## Calculated density, volume per atom and isotopically pure lattice thermal conductivity at 300 K of crystals that contain antimony

Calculated values of density, volume per atom and isotopically pure lattice thermal conductivity at 300 K follow for 13 crystals that contain antimony. Method: PET-OMat-S+D3(BJ). Program: UPET. Mean atomic mass is not a calculated result. It follows from the formula.

```json
[
  {"crystal": "VFeSb (half-Heusler)", "mean atomic mass (u)": 76, "density (g/cm³)": 8.1, "volume per atom (Å³)": 15.6, "lattice thermal conductivity at 300 K, single isotopes (W/(m K))": 24.9},
  {"crystal": "NbFeSb (half-Heusler)", "mean atomic mass (u)": 90, "density (g/cm³)": 8.8, "volume per atom (Å³)": 17.1, "lattice thermal conductivity at 300 K, single isotopes (W/(m K))": 30.4},
  {"crystal": "Al2InSbP2 (Imm2)", "mean atomic mass (u)": 59, "density (g/cm³)": 4.0, "volume per atom (Å³)": 24.3, "lattice thermal conductivity at 300 K, single isotopes (W/(m K))": 13.0},
  {"crystal": "Ga3SbAs2 (I-4m2)", "mean atomic mass (u)": 80, "density (g/cm³)": 5.4, "volume per atom (Å³)": 24.9, "lattice thermal conductivity at 300 K, single isotopes (W/(m K))": 18.3},
  {"crystal": "Al7Sb3As4 (R3m)", "mean atomic mass (u)": 61, "density (g/cm³)": 4.0, "volume per atom (Å³)": 25.4, "lattice thermal conductivity at 300 K, single isotopes (W/(m K))": 21.6},
  {"crystal": "NaMgSb (P4/nmm)", "mean atomic mass (u)": 56, "density (g/cm³)": 3.6, "volume per atom (Å³)": 26.2, "lattice thermal conductivity at 300 K, single isotopes (W/(m K))": 2.7},
  {"crystal": "Ga4In2Sb3As3 (P3m1)", "mean atomic mass (u)": 92, "density (g/cm³)": 5.5, "volume per atom (Å³)": 27.7, "lattice thermal conductivity at 300 K, single isotopes (W/(m K))": 11.5},
  {"crystal": "Ga3InSb4 (P-43m)", "mean atomic mass (u)": 101, "density (g/cm³)": 5.6, "volume per atom (Å³)": 30.3, "lattice thermal conductivity at 300 K, single isotopes (W/(m K))": 11.9},
  {"crystal": "KMgSb (P4/nmm)", "mean atomic mass (u)": 62, "density (g/cm³)": 3.3, "volume per atom (Å³)": 30.7, "lattice thermal conductivity at 300 K, single isotopes (W/(m K))": 3.8},
  {"crystal": "Al2InSb3 (I-4m2)", "mean atomic mass (u)": 89, "density (g/cm³)": 4.8, "volume per atom (Å³)": 30.9, "lattice thermal conductivity at 300 K, single isotopes (W/(m K))": 13.4},
  {"crystal": "ZnSnSb2 (I-42d)", "mean atomic mass (u)": 107, "density (g/cm³)": 5.7, "volume per atom (Å³)": 31.4, "lattice thermal conductivity at 300 K, single isotopes (W/(m K))": 9.1},
  {"crystal": "RbMgSb (P4/nmm)", "mean atomic mass (u)": 77, "density (g/cm³)": 3.9, "volume per atom (Å³)": 32.9, "lattice thermal conductivity at 300 K, single isotopes (W/(m K))": 3.4},
  {"crystal": "CsMgSb (P4/nmm)", "mean atomic mass (u)": 93, "density (g/cm³)": 4.4, "volume per atom (Å³)": 35.2, "lattice thermal conductivity at 300 K, single isotopes (W/(m K))": 2.2}
]
```

NbFeSb has the highest isotopically pure lattice thermal conductivity at 300 K in the table, at 30.4 W/(m K), and CsMgSb the lowest, at 2.2 W/(m K). Broadly, as the isotopically pure lattice thermal conductivity at 300 K rises here, the volume per atom falls. Not every pair follows the tendency. Al2InSb3 has a higher isotopically pure lattice thermal conductivity at 300 K than NaMgSb (13.4 W/(m K) and 2.7 W/(m K)), but its volume per atom is larger (30.9 Å³ and 26.2 Å³). NaMgSb 2.7 W/(m K), KMgSb 3.8 W/(m K), RbMgSb 3.4 W/(m K), CsMgSb 2.2 W/(m K): one element goes down the group, and the isotopically pure lattice thermal conductivity at 300 K goes up and down.